Minimum direct gap and effective hole mass of crystals that contain selenium

The table below gives minimum direct gap and effective hole mass for 7 crystals that contain selenium, calculated with r2SCAN using VASP 6.6.1. The structures used here are not relaxed with the same method. They were relaxed earlier with HSE06+D3. Calculations of this kind do not tell us whether all of these crystals can actually be made. Some of them exist only on paper.

| crystal | minimum direct gap (eV) | hole mass (mₑ) |
|---|---|---|
| Al2Cd2Se5 (P-3m1) | 1.05 | 0.73 |
| Zn2Al2Se5 (P-3m1) | 1.01 | 0.60 |
| H4SeCN2 (Pmc2_1) | 3.28 | 1.18 |
| Bi6Te3Se4S2 (P-1) | 1.30 | 0.75 |
| Se2C (Pbcn) | 2.55 | 0.97 |
| H4SeCN2 (P-42_1m) | 3.92 | 2.22 |
| Al2Se5 (C2/m) | 1.80 | 0.85 |

The order by minimum direct gap and the order by effective hole mass are identical for every crystal in the table. H4SeCN2 (P-42_1m) has the largest effective hole mass in the table, at 2.22 mₑ. The smallest effective hole mass belongs to Zn2Al2Se5, at 0.60 mₑ. If you separate the 3 crystals that contain carbon from the others, their mean effective hole mass is 1.46 mₑ, against 0.73 mₑ for the remainder.